## Surface energy and mean nearest-neighbour distance for a set of films that contain palladium

We report here the surface energy and mean nearest-neighbour distance of 11 films that contain palladium. Each value comes from a PET-OMat-S calculation run in UPET.

```
crystal,crystal structure,film,surface energy (J/m²),mean nearest-neighbour distance (Å)
CoPd(11-20),R-3m,5.3 Å,1.70,2.46
MnFeNiPd(110),Pmm2,6.4 Å,1.65,2.51
HfPd2(110),I4/mmm,9.7 Å,1.44,2.74
Li2AlPd(110),F-43m,10.8 Å,0.88,2.56
Mn2NiPd(110),P4/mmm,4.1 Å,1.57,2.51
PdP2(001),C2/c,5.0 Å,1.25,2.25
CoPdSi2(010),P2_1/m,9.9 Å,1.68,2.28
PdPt3Bi8(0001),R-3,11.7 Å,0.63,2.77
NiPdSi2(010),Pmc2_1,11.9 Å,1.52,2.35
PdPt3Mo2(110),Pmm2,4.5 Å,1.77,2.59
PdIrSi2(100),Pmn2_1,7.0 Å,1.65,2.36
```

Comparing the surface energy with the mean nearest-neighbour distance across the table reveals no consistent pattern. The largest mean nearest-neighbour distance in the table belongs to PdPt3Bi8(0001), at 2.77 Å, and the smallest to PdP2(001), at 2.25 Å.